### Results for point defects in crystals that contain germanium: distance to the site's neighbours and change in volume per atom

The table lists the distance to the site's neighbours and change in volume per atom of 11 point defects in crystals that contain germanium, calculated with PET-OMat-S in UPET.

| crystal | crystal structure | defect | mean distance to neighbours (Å) | change in volume (%) |
|---|---|---|---|---|
| SiGeSn | P3m1 | Al-doped, cell of 24 atoms | 2.5723 | −0.12 |
| Si6Ge5Sn | P3m1 | Co-doped, cell of 36 atoms | 2.3042 | −0.72 |
| Si3Ge | Cmcm | P-doped, cell of 32 atoms | 2.3808 | −0.50 |
| Si6Ge5C | P3m1 | As-doped, cell of 36 atoms | 2.4272 | 0.06 |
| SiGe | Cm | As-doped, cell of 36 atoms | 2.4820 | 0.12 |
| Ge15Sn | Cm | P-doped, cell of 32 atoms | 2.4680 | −0.36 |
| GeSn3O8 | Cmmm | Ga-doped, cell of 24 atoms | 2.0256 | −1.70 |
| Si6GeC5 | P31m | 5.56% Bi | 2.2760 | 3.60 |
| Si5GeN8 | I-4 | Sb-doped, cell of 28 atoms | 2.0797 | 4.44 |
| Ge5Sn3 | Pm | 8.33% Sb | 2.7648 | 0.55 |
| Cu2GeO4 | I4_1/amd | Ag-doped, cell of 28 atoms | 2.1315 | 3.37 |

No clear tendency links the distance to the site's neighbours of these crystals to their change in volume per atom. The largest distance to the site's neighbours in the table belongs to Ge5Sn3 with 8.33% Sb (2.7648 Å), the smallest to Ga-doped GeSn3O8 (2.0256 Å).